Films with (0001) faces: maximum atomic spin moment and density of states near the Fermi level

In the following table, 6 films with (0001) faces are compared by their maximum atomic spin moment and density of states near the Fermi level. These values come from calculations with PBEsol+SOC in VASP. A separate method, PBEsol, was used to relax the crystal structures before these calculations were made.

| crystal | crystal structure | film | max. spin moment of an atom (μB) | DOS within 0.2 eV of the Fermi level (states/eV per atom) |
|---|---|---|---|---|
| Co3Ir2(0001) | – | 10 Å, Ir at the surface | 1.64 | 1.1 |
| CoNiPt(0001) | – | 12 Å, Pt at the surface | 1.77 | 1.1 |
| CoNiCu(0001) | – | 12 Å, Cu at the surface | 1.59 | 1.0 |
| Co(0001) | – | 10 Å, Co at the surface | 1.66 | 0.9 |
| FeCoNi(0001) | – | 12 Å, Fe at the surface | 2.35 | 1.5 |
| CoNi2(0001) | P-3m1 | 18.0 Å | 1.72 | 1.3 |

Looking at the density of states near the Fermi level, the two ends of the range are FeCoNi(0001) with 1.5 states/eV per atom and Co(0001) with 0.9 states/eV per atom. Crystals with a higher density of states near the Fermi level mostly have a larger maximum atomic spin moment as well, although this is a tendency and not a strict rule. An exception is Co3Ir2(0001): its density of states near the Fermi level is higher than that of Co(0001) (1.1 states/eV per atom against 0.9 states/eV per atom), yet its maximum atomic spin moment is smaller (1.64 μB against 1.66 μB).